I used VASP with r2SCAN to calculate the band gap, volume per atom and density of 12 crystals that contain oxygen. The table collects the results. No calculation was needed for the mean atomic mass, since the formula fixes it.

```
crystal              band gap (eV)  volume per atom (Å³)  mean atomic mass (u)  density (g/cm³)
LaYAl2O6 (Imm2)                4.7                10.536                    38            5.954
Li3VO4 (I-42m)                 4.4                10.499                    17            2.684
Ba2Cl2O (Cmmm)                 3.5                27.991                    72            4.290
Rb2Li2Br2O (I4/mmm)            2.5                24.070                    52            3.554
CsLiTa2O6 (P4/mmm)             2.4                13.057                    60            7.602
BaSr2Ti3O9 (P-3m1)             2.2                12.256                    40            5.421
AlBiO3 (Imma)                  1.9                10.775                    57            8.752
MgZn3O4 (P3m1)                 1.7                11.861                    36            4.978
MgCd5O6 (P31m)                 0.6                15.592                    57            6.056
ZnSnO2 (R-3m)                  0.0                12.545                    54            7.151
RbNb2O5 (Cmmm)                 0.0                12.756                    44            5.716
CuO (P6_3/mmc)                 0.0                12.657                    40            5.218
```

- In this table the largest volume per atom belongs to Ba2Cl2O, with 27.991 Å³, and the smallest volume per atom to Li3VO4, with 10.499 Å³.
- Where the mean atomic mass is higher, the volume per atom tends to be larger too.
- One deviation concerns AlBiO3 and CuO: with 57 u against 40 u, AlBiO3 has the higher mean atomic mass, yet its volume per atom, 10.775 Å³, is smaller than the 12.657 Å³ of CuO.